We calculated the mean nearest-neighbour distance and surface energy of 9 films that contain sulfur with PET-OMAD-S in UPET, and the table summarizes the results.

| crystal | crystal structure | film | mean nearest-neighbour distance (Å) | surface energy (J/m²) |
|---|---|---|---|---|
| Zn2SeS(11-20) | P3m1 | 7.9 Å | 2.302 | 0.37 |
| NbPS(001) | Immm | 11.9 Å | 2.438 | 1.42 |
| NaBiS2(100) | Fdd2 | 8.1 Å | 2.605 | 0.37 |
| MgCdS2(11-20) | P3m1 | 6.0 Å | 2.417 | 0.50 |
| Pb2TeS(11-20) | R-3m | 8.7 Å | 2.820 | 0.32 |
| SnPbTeS(11-20) | R3m | 4.3 Å | 2.725 | 0.23 |
| FeS2(010) | Pnnm | 10.8 Å | 2.153 | 1.41 |
| Mg2SeS(11-20) | P3m1 | 10.4 Å | 2.438 | 0.49 |
| Pb6SeS5(10-10) | P-3m1 | 7.4 Å | 2.724 | 0.43 |

Of all the crystals listed, NbPS(001) has the highest surface energy, at 1.42 J/m². The lowest value belongs to SnPbTeS(11-20), at 0.23 J/m². The mean nearest-neighbour distance and the surface energy tend to move in opposite directions here: a larger mean nearest-neighbour distance usually comes with a lower surface energy.

NbPS(001) and Zn2SeS(11-20) go against this trend. NbPS(001) has the larger mean nearest-neighbour distance of the two (2.438 Å against 2.302 Å), yet its surface energy (1.42 J/m²) is higher than that of Zn2SeS(11-20) (0.37 J/m²). Averaged over the 3 crystals that contain lead, the surface energy is 0.33 J/m². For the remaining crystals the mean is 0.76 J/m².